We calculated distance to the site's neighbours and change in volume per atom for 9 point defects in crystals that contain tellurium. All values come from rev-vdW-DF2 calculations carried out in VASP 6.6.1.

| crystal | crystal structure | defect | mean distance to neighbours (Å) | change in volume (%) |
|---|---|---|---|---|
| PdPtTe2 | R3m | 25% As | 2.455 | -4.39 |
| W2Te3S | P3m1 | Cl-doped, cell of 24 atoms | 2.560 | 0.37 |
| Pt3TeSe4S | Cm | Br-doped, cell of 27 atoms | 2.705 | 1.24 |
| WMoTe2S2 | P3m1 | 12.5% Sb | 2.737 | 1.80 |
| Mo2TeSe2S | P3m1 | I-doped, cell of 24 atoms | 2.760 | -0.53 |
| WTeSe | P-6m2 | 25% Ta | 2.791 | 1.28 |
| Sb4Te5Se | R3m | 20% As | 2.795 | -5.97 |
| TiTe2 | CdI2 type | 12.5% Bi, −1.6% biaxial strain in the (0001) plane | 2.915 | 0.35 |
| ScGeBiTe4 | R3m | Ga-doped, cell of 28 atoms | 3.204 | 1.26 |

In distance to the site's neighbours, the table spans from PdPtTe2 with 25% As, at 2.455 Å, up to Ga-doped ScGeBiTe4, at 3.204 Å. No clear connection between change in volume per atom and distance to the site's neighbours can be seen among these crystals.